Effective electron mass and density of crystals that contain tin

This table holds the effective electron mass and density of 13 crystals that contain tin. The numbers come from PBEsol calculations run in VASP 6.6.1. Keep in mind that some of these crystals exist only on paper. Calculations like these cannot tell whether all of them can be made.

```
crystal            structure  electron mass (mₑ)  density (g/cm³)
SiGe2Sn3N8              C2/m                 0.2             6.75
SiGe2Sn3N8                C2                 0.2             6.00
SrCaSn2O6               Amm2                 0.2             5.74
HfSnO3      cubic perovskite                 0.2             8.35
GeSnSe2S2                 C2                 0.2             4.22
Zr2HfSn3O9              Cmmm                 0.3             6.75
Cs2SnI4Cl2            I4/mmm                 0.3             4.47
Hf3SnO8               P4/mmm                 0.4            10.15
HfSiGeSnO8                P2                 0.4             7.28
SrSc2SnO6                R32                 0.4             5.09
Sr2HfSnO6               Pmna                 0.4             7.06
Sn2CO6                  C222                 0.4             3.89
Zr3SnO8                 Amm2                 0.6             6.41
```

Sn2CO6 has the lowest density of all entries. Hf3SnO8 has the highest density. Plot effective electron mass against density for these crystals. The points show no clear pattern.